# Computed values of bulk modulus, density and shear modulus for crystals of four elements

Calculations with PET-OMat-S in UPET give the bulk modulus, density and shear modulus listed below for 11 crystals of four elements.

```
crystal	structure	bulk modulus (GPa)	density (g/cm³)	shear modulus (GPa)
TiIr2WO8	Cmm2	232	9.144	97.5
TaWSi2C4	P3m1	208	8.077	82.0
PtIr3Si3Ge	Pm	192	12.754	80.5
YSc2InN4	Pmmm	170	5.691	107.4
Mn3Co3AsP2	P-62m	168	7.411	76.4
MgMn6Al3As3	P-6m2	106	5.861	70.8
Na3In2CoO6	C2/m	90	5.282	59.9
Zn2SnTe2Se	P-3m1	51	6.463	19.9
Ge2Sn2TeSe3	Pmmm	48	5.820	25.6
Mg2WMoO8	C2	42	4.705	32.0
AlCuSiSe4	I-4	41	4.430	27.4
```

In most cases, the crystals with a higher shear modulus are also those with a higher bulk modulus. An exception is found in YSc2InN4 and TaWSi2C4: although the shear modulus of YSc2InN4 is higher (107.4 GPa against 82.0 GPa), its bulk modulus is lower than that of TaWSi2C4 (170 GPa against 208 GPa).